Computed electron affinity and ionisation energy of sheets that contain selenium

The table below lists the electron affinity and ionisation energy of 9 sheets that contain selenium, calculated with PBEsol in GPAW. Note the two steps: the structures were relaxed with r2SCAN+D3(BJ), and the properties were calculated afterwards with a different method.

| crystal | form | electron affinity (eV) | ionisation energy (eV) |
|---|---|---|---|
| WMoSe3S | 2 layers | 3.767 | 4.9 |
| MoSe2 | 2 layers | 4.013 | 5.2 |
| BiSbTeSe2 | single layer | 4.618 | 5.4 |
| MoTeSe | 2 layers | 4.425 | 5.5 |
| HfTiSe2S2 | 2 layers | 5.510 | 5.6 |
| HfSeS | 5 layers | 5.243 | 5.8 |
| Pt2SnSe4S2 | 2 layers | 4.517 | 5.8 |
| ZrPtSn2Se8 | 2 layers | 5.440 | 5.8 |
| Hf3SeS5 | 3 layers | 5.199 | 6.2 |

As a tendency, a crystal with a larger electron affinity also has a higher ionisation energy. HfTiSe2S2 and Hf3SeS5 go against this tendency. The electron affinity is 5.510 eV for HfTiSe2S2 and 5.199 eV for Hf3SeS5, so it is larger for HfTiSe2S2, but the ionisation energy of HfTiSe2S2 is lower: 5.6 eV compared with 6.2 eV. The ionisation energy ranges from 4.9 eV for WMoSe3S to 6.2 eV for Hf3SeS5.